Calculated volume per atom and density are given for 13 crystals that contain lithium. The calculations used PBE and were run in VASP. Mean atomic masses follow from the formula of each crystal and are not results of the calculations.

| crystal | structure | mean atomic mass (u) | volume per atom (Å³) | density (g/cm³) |
|---|---|---|---|---|
| LiY3 | I4/mmm | 68 | 29.8 | 3.806 |
| LiBr | wurtzite | 43 | 25.6 | 2.821 |
| Li4Si | Pm-3m | 11 | 21.7 | 0.856 |
| LiTi | Fd-3m | 27 | 17.2 | 2.641 |
| Li3Al3Mo | P3m1 | 28 | 16.5 | 2.844 |
| LiV | CsCl type | 29 | 13.1 | 3.669 |
| Li3O | Fdd2 | 9 | 12.4 | 1.230 |
| LiF | C2 | 13 | 12.2 | 1.771 |
| LiF | R32 | 13 | 11.9 | 1.805 |
| Li2H | Fdd2 | 5 | 11.6 | 0.708 |
| Li2H | P6_3/mmc | 5 | 11.5 | 0.714 |
| Li2Be3C2 | P-3m1 | 9 | 11.4 | 1.352 |
| LiH | rock salt | 4 | 8.0 | 0.823 |

The mean atomic mass and the volume per atom broadly rise together: a higher mean atomic mass usually comes with a larger volume per atom. LiV and Li4Si do not follow this tendency. LiV has the higher mean atomic mass (29 u against 11 u), but its volume per atom (13.1 Å³) is smaller than that of Li4Si (21.7 Å³). The volume per atom ranges from 8.0 Å³ for LiH to 29.8 Å³ for LiY3.